The following table lists 14 crystals that contain strontium together with their band gaps, values that were obtained from optB88-vdW calculations carried out in CP2K. The crystal structures used in these calculations had previously been relaxed with r2SCAN. Whereas the other quantities were calculated, the mean atomic mass is obtained directly from the formula of each crystal. Calculations of this kind cannot show whether all of these crystals can actually be made, and some of them exist only on paper.

```
crystal	mean atomic mass (u)	band gap (eV)
Sr3P4 (Fdd2)	55.3	0.90
SrGa2H2 (P-3m1)	45.8	0.00
SrPd2BiP (I4mm)	108.1	0.00
SrH2 (Pnma)	29.9	3.31
Sr2Au2AsP (P-6m2)	112.5	0.00
SrS2 (I4/mmm)	50.6	1.56
SrMg2InGe (I4mm)	64.7	0.00
Sr6BiPN2 (Fm-3m)	79.4	0.24
Sr2Au3PdGe4 (Ibam)	116.3	0.00
SrSeS (Cmmm)	66.2	0.93
SrMg2InSn (I4mm)	74.0	0.00
Sr2MgTeO6 (Fm-3m)	42.3	2.62
Sr2HfTiO6 (P4/mmm)	49.8	1.83
Sr6BiAsN2 (Fm-3m)	83.8	0.23
```

In most cases, a crystal whose mean atomic mass is higher than that of another has the smaller band gap of the two, though some pairs depart from this pattern. SrSeS runs against this tendency: its mean atomic mass of 66.2 u is higher than that of SrGa2H2 (45.8 u), yet its band gap, 0.93 eV, is larger than the 0.00 eV found for SrGa2H2.